### Table of band gaps for crystals of space group Amm2

Values of band gaps are given for 9 crystals of space group Amm2. They were obtained from G0W0@PBE calculations run in VASP 6.6.1. The atomic positions and cell shapes come from an earlier relaxation with PBEsol. The mean atomic mass is fixed by the formula and does not depend on the calculations.

```
crystal     mean atomic mass (u)  band gap (eV)
BaSrZr2O6                  50.34           4.72
Hf3SnO8                    65.18           4.41
Mg3CdO4                    31.17           3.33
BaTi2SnO6                  44.78           2.98
K2TaNbO6                   44.80           2.96
TaSbO5                     54.67           2.87
BaNa3Sr2P3                 52.72           2.05
AlGa2InP4                  50.64           1.82
SiC                        20.05           0.96
```

No clear relation between mean atomic mass and band gap appears in this table. Crystals that contain oxygen (6 in the table) average 3.54 eV in band gap, against 1.61 eV for the others. The band gap is largest for BaSrZr2O6 and smallest for SiC, at 4.72 eV and 0.96 eV respectively. Although BaSrZr2O6 and AlGa2InP4 nearly agree in mean atomic mass, at 50.34 u and 50.64 u, their values of band gap are distinct: 4.72 eV and 1.82 eV.

Whether each of these crystals can actually be made is not determined by such calculations, and some are known only on paper.